Calculations with r2SCAN, performed in GPAW, provide the maximum atomic spin moment and band gap of the 8 crystals that contain sodium tabulated below. The geometries were not optimized with the present method. They had been relaxed with PBE in advance.

```json
[
  {"crystal": "NaNiCuS2 (P3m1)", "max. spin moment of an atom (μB)": 1.12, "band gap (eV)": 0.00},
  {"crystal": "K2NaFeF6 (Fm-3m)", "max. spin moment of an atom (μB)": 4.24, "band gap (eV)": 2.85},
  {"crystal": "Na2MnCl4 (Pbam)", "max. spin moment of an atom (μB)": 4.44, "band gap (eV)": 3.24},
  {"crystal": "Rb2NaFeF6 (Fm-3m)", "max. spin moment of an atom (μB)": 4.24, "band gap (eV)": 2.87},
  {"crystal": "NaLiNi4O6 (P-3m1)", "max. spin moment of an atom (μB)": 1.34, "band gap (eV)": 0.00},
  {"crystal": "NaCoCuS2 (P3m1)", "max. spin moment of an atom (μB)": 2.26, "band gap (eV)": 0.00},
  {"crystal": "Cs2NaFeF6 (Fm-3m)", "max. spin moment of an atom (μB)": 4.23, "band gap (eV)": 2.90},
  {"crystal": "NaLiFe4O6 (P-3m1)", "max. spin moment of an atom (μB)": 3.87, "band gap (eV)": 0.00}
]
```

The band gap and the maximum atomic spin moment show a broad tendency to go together. Crystals with a larger band gap mostly also have a larger maximum atomic spin moment. A counterexample is provided by Cs2NaFeF6 and K2NaFeF6. The former has the larger band gap, 2.90 eV as opposed to 2.85 eV, but the smaller maximum atomic spin moment, 4.23 μB as opposed to 4.24 μB. A comparison of group means shows that the 3 crystals that contain fluorine average 2.87 eV in band gap, and the others 0.65 eV. It should be kept in mind that not every crystal considered here is known to be synthesisable. Some exist only as calculated structures.